In-plane Young's modulus and mean nearest-neighbour distance of single layers that contain silicon

Here we look at 9 single layers that contain silicon. For each of them the table gives the in-plane Young's modulus and mean nearest-neighbour distance, calculated with PBEsol in GPAW.

```
crystal   in-plane Young's modulus (N/m)  mean nearest-neighbour distance (Å)
Si5C3                              123.9                                1.858
Si7C                                84.1                                2.016
SiPbCS                              54.8                                2.029
SiS2                                14.1                                2.155
Si                                  69.8                                2.245
ZnSiBr6                             24.8                                2.433
SiPbAs2                             65.5                                2.452
Ta2SiS2                            103.0                                2.498
Ta2SiSe2                           119.5                                2.548
```

Knowing the in-plane Young's modulus of a crystal here tells us little about its mean nearest-neighbour distance. Among the crystals in the table, Si5C3 has the highest in-plane Young's modulus (123.9 N/m), and SiS2 has the lowest in-plane Young's modulus (14.1 N/m).